# Debye temperature, bulk modulus, volume per atom and longitudinal speed of sound for a set of crystals that contain tungsten

The table below holds the Debye temperature, bulk modulus, volume per atom and longitudinal speed of sound for 11 crystals that contain tungsten. All values are computed with PET-OMAD-S in UPET.

```
crystal	structure	elastic Debye temperature (K)	bulk modulus (GPa)	volume per atom (Å³)	longitudinal speed of sound (km/s)
Ni4W	I4/m	419.68	240.06	11.284	5.487
ReWO6	P4/mmm	584.64	241.63	13.488	7.548
Ta3V2WC6	P-6	493.46	270.73	10.869	6.165
TiWSi2	P-6m2	406.14	174.80	14.611	5.762
Ta2WMo2C5	P3m1	580.91	310.50	10.636	6.697
TiRu5W4	P4/mmm	380.35	287.42	14.443	5.448
AlWMo2	P4_2/mmc	464.25	235.20	14.989	6.086
WN	NiAs type	561.09	377.48	10.035	6.382
Nb2WCN2	P3m1	654.14	319.01	10.588	7.419
Ta4NbWC2N4	Imm2	533.56	302.42	11.358	6.363
W2MoSi6	Fmmm	602.23	211.08	13.342	7.027
```

Most crystals with a higher bulk modulus come out with a smaller volume per atom. This does not hold for TiRu5W4 and Ni4W: TiRu5W4 has the higher bulk modulus of the two, 287.42 GPa against 240.06 GPa, and still the larger volume per atom, 14.443 Å³ against 11.284 Å³. Ta4NbWC2N4 is a further exception when compared with Ta3V2WC6. Its bulk modulus of 302.42 GPa is higher than the 270.73 GPa of Ta3V2WC6, and still its volume per atom of 11.358 Å³ is larger than the 10.869 Å³ of Ta3V2WC6.